### Maximum atomic spin moment and maximum gap near the Fermi level of point defects in crystals that contain zirconium

For 6 point defects in crystals that contain zirconium the maximum atomic spin moment and maximum gap near the Fermi level were computed with HSEsol, using VASP, and the results are listed below. For the structures themselves, a relaxation with PBEsol was done first, and these calculations start from it.

\begin{tabular}{lrrrr}
\hline
crystal & crystal structure & defect & max. spin moment of an atom (μB) & max. gap near the Fermi level (eV) \\
\hline
ZrHf2TiO8 & Pm & Hf vacancy (site 1 of 2), cell of 23 atoms & 0.808 & 1.317 \\
Zr3HfO8 & Pmm2 & Nb-doped, cell of 24 atoms & 0.770 & 3.365 \\
ZrTi2Pb3O9 & Pmm2 & Cu-doped, cell of 30 atoms & 0.653 & 3.390 \\
BaZrO3 & cubic perovskite & 16.7\% N & 0.614 & 1.968 \\
ZrHf3O8 & Amm2 & La-doped, cell of 24 atoms & 0.520 & 4.270 \\
ZrHfO4 & P2\_1/m & 12.5\% F & 0.378 & 4.487 \\
\hline
\end{tabular}

Of all the entries, the Hf vacancy in ZrHf2TiO8 comes out with the largest maximum atomic spin moment (0.808 μB) and ZrHfO4 with 12.5% F with the smallest (0.378 μB). The maximum atomic spin moment and the maximum gap near the Fermi level broadly run in opposite directions here. A larger maximum atomic spin moment usually means a smaller maximum gap near the Fermi level, though not in every case. The trend does not hold everywhere. Nb-doped Zr3HfO8 has a larger maximum atomic spin moment than BaZrO3 with 16.7% N (0.770 μB vs. 0.614 μB), and still its maximum gap near the Fermi level (3.365 eV) is larger than that of BaZrO3 with 16.7% N (1.968 eV).